Calculated formation energy, mean nearest-neighbour distance, shear modulus and bulk modulus of crystals that contain scandium

We report the formation energy, mean nearest-neighbour distance, shear modulus and bulk modulus of 10 crystals that contain scandium, calculated at the MACE-MPA-0 level with MACE.

| crystal | structure | formation energy (eV/atom) | mean nearest-neighbour distance (Å) | shear modulus (GPa) | bulk modulus (GPa) |
|---|---|---|---|---|---|
| Sc2InPd | F-43m | -0.48 | 2.9390 | 24.8 | 82.14 |
| Sc3InN4 | C2/m | -1.40 | 2.2359 | 130.4 | 184.17 |
| ScIn2N3 | Cmc2_1 | -0.53 | 2.1420 | 45.8 | 113.10 |
| Sc3GaIn2N6 | Cm | -0.90 | 2.0727 | 49.2 | 124.27 |
| ScGa5N6 | Cm | -0.69 | 1.9664 | 83.5 | 150.65 |
| Mg2Sc2AlGaO8 | Pm | -3.04 | 1.9595 | 69.8 | 160.26 |
| ScAlGa4N6 | Cm | -0.85 | 1.9502 | 85.0 | 155.68 |
| ScAlO3 | P4/mbm | -3.20 | 1.9263 | 117.7 | 204.30 |
| LuScAl2O6 | P2_1/c | -3.26 | 1.8563 | 66.6 | 145.80 |
| ScGaSi2O7 | C2 | -2.89 | 1.7133 | 67.9 | 152.35 |

Crystals with a higher formation energy tend to have a larger mean nearest-neighbour distance as well. Compared with Sc3InN4, ScGa5N6 has a higher formation energy (-0.69 eV/atom versus -1.40 eV/atom) and yet a smaller mean nearest-neighbour distance (1.9664 Å versus 2.2359 Å).

Likewise, ScGaSi2O7 shows a higher formation energy than ScAlO3 (-2.89 eV/atom versus -3.20 eV/atom), while its mean nearest-neighbour distance (1.7133 Å) is smaller than that of ScAlO3 (1.9263 Å). Across the set, mean nearest-neighbour distance spans 1.7133 Å (ScGaSi2O7) to 2.9390 Å (Sc2InPd).